The following table gathers 6 sheets that contain indium. For each of them, the electron affinity, ionisation energy and band gap were obtained by calculation with PBEsol+D3(BJ) in GPAW. The crystal structures had been relaxed beforehand with another method, PBE+D3(BJ).

| crystal | form | electron affinity (eV) | ionisation energy (eV) | band gap (eV) |
|---|---|---|---|---|
| GaInSe2 | 4 layers | 4.5 | 5.137 | 0.6 |
| InSe | turned 180°, Se over In | 4.5 | 5.506 | 1.0 |
| GaIn3Se3S | single layer | 4.5 | 6.055 | 1.6 |
| InTe | 2 layers | 4.1 | 5.034 | 0.9 |
| InS | 3 layers | 4.1 | 5.818 | 1.8 |
| InCuTe2 | 2 layers | 3.8 | 4.286 | 0.4 |

The band gap tends to follow the ionisation energy. Crystals whose ionisation energy is higher mostly show a larger band gap, though not in every case. The tendency does not hold for GaInSe2 and InTe. Here the crystal with the higher ionisation energy, GaInSe2 (5.137 eV against 5.034 eV), has the smaller band gap: 0.6 eV against 0.9 eV. Of all the crystals in the table, GaIn3Se3S has the highest ionisation energy, 6.055 eV, and InCuTe2 the lowest, 4.286 eV.